## Mean nearest-neighbour distance and minimum direct gap of crystals that contain silicon: Calculated Values

The table lists the mean nearest-neighbour distance and minimum direct gap of 11 crystals that contain silicon, calculated with AM05 in VASP.

| crystal | mean nearest-neighbour distance (Å) | minimum direct gap (eV) |
|---|---|---|
| SiGe3 (P-3m1) | 2.4067 | 0.261 |
| Si3Ge5 (P3m1) | 2.4156 | 0.401 |
| ZrSiC2 (P6_3mc) | 1.9498 | 0.649 |
| Si10GeSn (Cm) | 2.3721 | 0.767 |
| SiGe (Cm) | 2.3836 | 0.950 |
| TiSiC2 (P6_3mc) | 1.9119 | 0.992 |
| CaSiAs2 (I-42d) | 2.4919 | 1.237 |
| SiGeSn2O8 (I-4) | 1.7962 | 1.606 |
| SiO2 (fluorite) | 1.9679 | 1.949 |
| ZrSiGe2O8 (Cmmm) | 1.8709 | 2.082 |
| SiO2 (I4_1/amd) | 1.7640 | 6.835 |

CaSiAs2 has the largest mean nearest-neighbour distance, 2.4919 Å, while SiO2 (I4_1/amd) has the smallest, 1.7640 Å. Where the mean nearest-neighbour distance is larger, the minimum direct gap is usually smaller. Compare CaSiAs2 with ZrSiC2: the mean nearest-neighbour distance is 2.4919 Å against 1.9498 Å, while the minimum direct gap is 1.237 eV against 0.649 eV, so CaSiAs2 has the larger minimum direct gap despite the larger mean nearest-neighbour distance.